**Crystals that contain lead: shear modulus and Grüneisen parameter**

This table covers 14 crystals that contain lead. For each, it gives the shear modulus and Grüneisen parameter, calculated with PBEsol in VASP.

```
crystal   structure  shear modulus (GPa)  Grüneisen parameter at 300 K
CaPb3Te4      Pm-3m                   24                           1.9
Ba3PbF8       Pm-3m                   25                           2.0
SrPb3Se4      Pm-3m                   27                           2.3
LaSn2Pb      P4/mmm                   29                           2.0
CaPbSe2      P4/mmm                   30                           1.8
Sn3PbTe4      Pm-3m                   30                           2.2
Mg4SiPb      P4/mmm                   31                           1.4
Pb4SeS3       Pm-3m                   31                           2.6
Sr3PbF8       Pm-3m                   31                           1.8
CaPbS2       P4/mmm                   34                           1.7
Ca3PbF8       Pm-3m                   35                           1.9
Mg8Ge3Pb      Pm-3m                   37                           1.4
Ta2PbO6       P-31m                   45                           1.1
Sn3PbO8        Immm                   74                           0.8
```

A trend links the two properties. When the Grüneisen parameter is larger, the shear modulus is usually lower. Pb4SeS3 and CaPb3Te4 go against this trend. The Grüneisen parameter of Pb4SeS3 is larger (2.6 against 1.9). Yet its shear modulus is higher: 31 GPa against 24 GPa. In the series Ca3PbF8 1.9, Sr3PbF8 1.8, Ba3PbF8 2.0, one element moves down its group. The Grüneisen parameter does not change in one direction.